**Summary of work function and surface energy across films with (110) faces**

The table lists work function and surface energy for 11 films with (110) faces, calculated with PBEsol in VASP.

| crystal | crystal structure | film | work function (eV) | surface energy (J/m²) |
|---|---|---|---|---|
| PtRu2(110) | C2/m | 10.4 Å | 4.7 | 3.208 |
| Co2Ni(110) | I4/mmm | 8.6 Å | 4.9 | 2.844 |
| BeCo2Si(110) | Heusler | 5.6 Å | 5.1 | 2.679 |
| WSi2(110) | I4/mmm | 6.8 Å | 4.4 | 2.532 |
| Ta2NbRu3(110) | P4/mmm | 8.6 Å | 4.6 | 2.516 |
| Nb(110) | bcc | 4.6 Å | 4.5 | 2.337 |
| TiAl2Ag(110) | P4/mmm | 10.2 Å | 4.4 | 1.514 |
| SrLi4N2(110) | I4_1/amd | 6.7 Å | 3.1 | 1.455 |
| YPtSb(110) | half-Heusler | 13.9 Å | 3.6 | 1.317 |
| EuO(110) | rock salt | 8.8 Å | 2.4 | 1.253 |
| Al2CuAg(110) | Pmmm | 6.1 Å | 4.5 | 1.078 |

In most cases a higher surface energy comes with a larger work function. Not every pair follows this. For SrLi4N2(110) the surface energy is 1.455 J/m², for Al2CuAg(110) it is 1.078 J/m², yet the work function of SrLi4N2(110), at 3.1 eV, is smaller than the 4.5 eV of Al2CuAg(110). Of all entries, PtRu2(110) has the highest surface energy at 3.208 J/m², while Al2CuAg(110) has the lowest at 1.078 J/m².